### Table of density of states near the Fermi level and change in volume per atom for point defects in crystals that contain nitrogen

Using r2SCAN in VASP, we calculate the density of states near the Fermi level and change in volume per atom for each of 8 point defects in crystals that contain nitrogen. The table shows the values.

```
crystal  crystal structure                      defect  DOS within 0.4 eV of the Fermi level (states/eV per atom)  change in volume (%)
W3Mo5N8              P-6m2                     12.5% P                                                       0.40                   4.8
Nb4N5                 I4/m   P-doped, cell of 36 atoms                                                       0.24                   2.3
KN3                 I4/mcm                     16.7% O                                                       1.26                   1.8
Ti2CrN3              P-3m1                       25% W                                                       0.37                   1.1
B3PN2                 P3m1  Ge-doped, cell of 24 atoms                                                       0.06                   0.7
HfMoN2               P-6m2                      25% Zr                                                       0.26                   0.6
Ti5NbN6              P-3m1                     4.17% C                                                       0.40                   0.3
Zr2InN            P6_3/mmc  Hf-doped, cell of 32 atoms                                                       0.39                  -0.3
```

Of all entries, W3Mo5N8 with 12.5% P shows the largest change in volume per atom (4.8 %) and Hf-doped Zr2InN the smallest change in volume per atom (-0.3 %). No clear tendency connects density of states near the Fermi level and change in volume per atom in the table.